For 11 point defects in crystals that contain carbon, we calculated the change in volume per atom and substitution energy with PBEsol, using GPAW 26.7.0. The results are collected in the following table.

```
crystal     crystal structure                      defect  change in volume (%)  substitution energy (eV)
SiC               zinc blende  In-doped, cell of 32 atoms                 2.899                      4.15
Si4GeC5                   I-4  In-doped, cell of 40 atoms                 1.522                      2.68
Al2CS                    P3m1  Sn-doped, cell of 36 atoms                 1.505                      3.28
HfSiC2                    R3m  Ga-doped, cell of 48 atoms                 0.626                      1.59
Ge6SnC                   P3m1  Sb-doped, cell of 32 atoms                 0.480                      0.96
TiTaC2                   R-3m   W-doped, cell of 28 atoms                 0.050                      1.93
NbWC                   P4/nmm  Ta-doped, cell of 24 atoms                −0.039                     −0.04
Si2GeC                  P-4m2  As-doped, cell of 32 atoms                −0.165                      0.07
TiNb3Al2C2               P3m1  Ge-doped, cell of 32 atoms                −0.426                     −0.33
SnC               zinc blende  Al-doped, cell of 32 atoms                −1.538                     −0.63
Si4Ge3C                 P-43m   B-doped, cell of 32 atoms                −3.451                      0.00
```

Crystals with a higher substitution energy mostly have a larger change in volume per atom as well. B-doped Si4Ge3C and Ge-doped TiNb3Al2C2 go against this tendency. With a substitution energy of 0.00 eV, B-doped Si4Ge3C is above Ge-doped TiNb3Al2C2 (−0.33 eV), while the change in volume per atom of B-doped Si4Ge3C, −3.451 %, is smaller than that of Ge-doped TiNb3Al2C2, −0.426 %. In-doped SiC has the largest change in volume per atom of all entries (2.899 %), while B-doped Si4Ge3C has the smallest (−3.451 %).

Each defect is neutral, and its energy assumes that atoms are exchanged with the pure elements.